We calculated the Debye temperature and elastic constant C13 for 8 crystals that contain manganese with PBE in the unnamed code. The results are given in the table.

| crystal | elastic Debye temperature (K) | C13 (GPa) |
|---|---|---|
| MnSi2 (I4/mcm) | 688 | 87.09 |
| MnNiO3 (R-3) | 654 | 124.94 |
| TiMnO3 (R-3) | 541 | 93.59 |
| Ti2MnFe (P4/mmm) | 505 | 98.12 |
| MnCoO3 (R-3) | 483 | 129.63 |
| Mn2NiO3 (P-3m1) | 464 | 115.93 |
| MnO (R-3m) | 433 | 101.83 |
| Mn2Pd (P-3m1) | 345 | 37.71 |

Of all entries, MnSi2 had the highest Debye temperature (688 K) and Mn2Pd the lowest Debye temperature (345 K). Sorting the crystals by Debye temperature left their elastic constant C13 values in no recognisable order.